The table lists bulk modulus and mean nearest-neighbour distance for 9 crystals of 5 elements. All values were calculated with MACE-MPA-0 in MACE.

```
crystal        structure  bulk modulus (GPa)  mean nearest-neighbour distance (Å)
Ta3NbV2AsP5           Cm                 197                               2.4619
ZrSiGeSnO8           I-4                 191                               1.7986
TiCoNiSnO6            R3                 175                               1.9918
ZnAl2Ga2CdO8        Imm2                 165                               1.9674
ScAl6Ga4InN12         P1                 164                               1.9243
Ba4HfTi2SnO12     I4/mmm                 153                               2.1983
Ba4Zr2SnPbO12     I4/mmm                 131                               2.2895
Li4TaV2BiO12          R3                  95                               1.9037
Cu4Hg2GeSnTe8       Amm2                  42                               2.6566
```

The largest mean nearest-neighbour distance belongs to Cu4Hg2GeSnTe8, at 2.6566 Å. The smallest belongs to ZrSiGeSnO8, at 1.7986 Å. The mean nearest-neighbour distance and the bulk modulus show no clear relation in this table. ScAl6Ga4InN12 and Li4TaV2BiO12 have nearly the same mean nearest-neighbour distance: 1.9243 Å and 1.9037 Å. Their bulk moduli differ clearly: 164 GPa and 95 GPa.